Crystals of space group I-42m compared by lattice parameter a and median optical transition energy

Below are lattice parameter a and median optical transition energy of 11 crystals of space group I-42m. None of the values is measured. They were computed in VASP with r2SCAN.

```
crystal     a (Å)  median optical transition energy (eV)
CdCu2SiTe4   6.15                                   3.66
ZnBeSn2As4   5.78                                   3.78
CdCu2GeSe4   5.78                                   2.97
CdCu2SiSe4   5.74                                   4.56
ZnCu2GeSe4   5.58                                   3.30
Cu2HgGeS4    5.51                                   3.94
Li2GaInS4    5.43                                   6.97
GaInCu2S4    5.43                                   5.18
ZnBeSi2As4   5.42                                   4.54
ZnCu2GeS4    5.28                                   5.11
Zr3HfO8      5.08                                   8.85
```

The trend is negative. A higher median optical transition energy usually comes with a smaller lattice parameter a. ZnBeSn2As4 and ZnCu2GeSe4 form an exception. ZnBeSn2As4 has a higher median optical transition energy (3.78 eV against 3.30 eV). Its lattice parameter a is larger all the same (5.78 Å against 5.58 Å).